## Crystals of space group Immm: band gap, mean nearest-neighbour distance and density

VASP was used to calculate the band gap, mean nearest-neighbour distance and density of 18 crystals of space group Immm with r2SCAN+rVV10, and the results were entered in the table. The column of mean atomic masses was obtained from the formulas, not from the calculations. Calculations of this kind did not show whether all of these crystals can be made, and some of them exist only on paper.

\begin{tabular}{lrrrr}
\hline
crystal & band gap (eV) & mean nearest-neighbour distance (Å) & density (g/cm³) & mean atomic mass (u) \\
\hline
TaPd2 & 0.00 & 2.7721 & 14.08 & 131.3 \\
Br & 0.00 & 2.6001 & 4.55 & 79.9 \\
AlW3 & 0.00 & 2.6748 & 15.48 & 144.6 \\
SnPb2Se2S & 0.16 & 2.9711 & 7.33 & 120.5 \\
Ag2PdO2 & 0.26 & 2.1366 & 8.77 & 70.8 \\
SiSnPb2O8 & 0.40 & 1.9140 & 8.05 & 57.4 \\
CuBiO2 & 0.76 & 1.9156 & 7.80 & 76.1 \\
Sc2AlN3 & 0.85 & 2.1286 & 4.22 & 26.5 \\
MgPb2S3 & 0.88 & 2.7398 & 6.35 & 89.1 \\
MgCd2S3 & 1.15 & 2.6526 & 4.95 & 57.6 \\
Li2PdO2 & 1.58 & 1.9441 & 4.95 & 30.5 \\
MgBe3C8 & 2.08 & 1.4579 & 1.98 & 12.3 \\
SiGeSn2O8 & 2.33 & 1.8551 & 6.30 & 38.8 \\
Mg3BeC8 & 2.63 & 1.5228 & 2.09 & 14.8 \\
Hf2GeSnO8 & 2.71 & 1.9653 & 8.13 & 56.4 \\
Hf2SiSnO8 & 2.77 & 1.9007 & 7.89 & 52.6 \\
SiGe2SnO8 & 2.85 & 1.8445 & 6.05 & 35.0 \\
SiGe3O8 & 3.06 & 1.8275 & 5.77 & 31.2 \\
\hline
\end{tabular}

For the 4 crystals that contain germanium, the mean band gap came to 2.74 eV. The remaining crystals averaged 0.97 eV. A larger band gap mostly went together with a smaller mean nearest-neighbour distance. An exception was MgPb2S3: its band gap of 0.88 eV was larger than the 0.26 eV of Ag2PdO2, yet its mean nearest-neighbour distance, 2.7398 Å, was larger than that of Ag2PdO2, 2.1366 Å. MgCd2S3 and SiSnPb2O8 likewise did not follow the tendency: with 1.15 eV against 0.40 eV, MgCd2S3 had the larger band gap, while its mean nearest-neighbour distance was larger, at 2.6526 Å against 1.9140 Å for SiSnPb2O8.